# Results for crystals of space group P3m1 that contain molybdenum: density, formation energy and lattice parameter a

Each row of the table is one of 8 crystals of space group P3m1 that contain molybdenum. The columns hold density, formation energy and lattice parameter a, and these were computed in the unnamed code with LDA.

| crystal | density (g/cm³) | formation energy (eV/atom) | a (Å) |
|---|---|---|---|
| Ti2Cu3Mo | 7.980 | 0.148 | 2.62 |
| WMo3N4 | 11.297 | -0.758 | 2.82 |
| ReMoSe2S2 | 7.846 | -0.607 | 3.15 |
| Mo2GeC | 7.964 | 0.417 | 3.20 |
| Mo4TeSe4S3 | 6.745 | -0.788 | 3.23 |
| Mo2TeSe2S | 7.110 | -0.675 | 3.27 |
| TaMo2SnSe4S4 | 6.651 | -0.681 | 3.31 |
| MoC | 7.833 | 0.201 | 3.50 |

The largest lattice parameter a in this set belongs to MoC, and the smallest lattice parameter a belongs to Ti2Cu3Mo. Their values are 3.50 Å and 2.62 Å. Sorting the rows by density reveals a pattern. Crystals whose density is higher tend to have a lattice parameter a that is smaller, though not in every case.

The tendency does not hold everywhere. Take MoC and Mo4TeSe4S3. The density of MoC is 7.833 g/cm³ and that of Mo4TeSe4S3 is 6.745 g/cm³, so MoC has the higher density. Even so, the lattice parameter a of MoC is larger than that of Mo4TeSe4S3, 3.50 Å compared with 3.23 Å. Ti2Cu3Mo and Mo2GeC have nearly the same density, 7.980 g/cm³ and 7.964 g/cm³. Their values of lattice parameter a, however, differ clearly: 2.62 Å against 3.20 Å.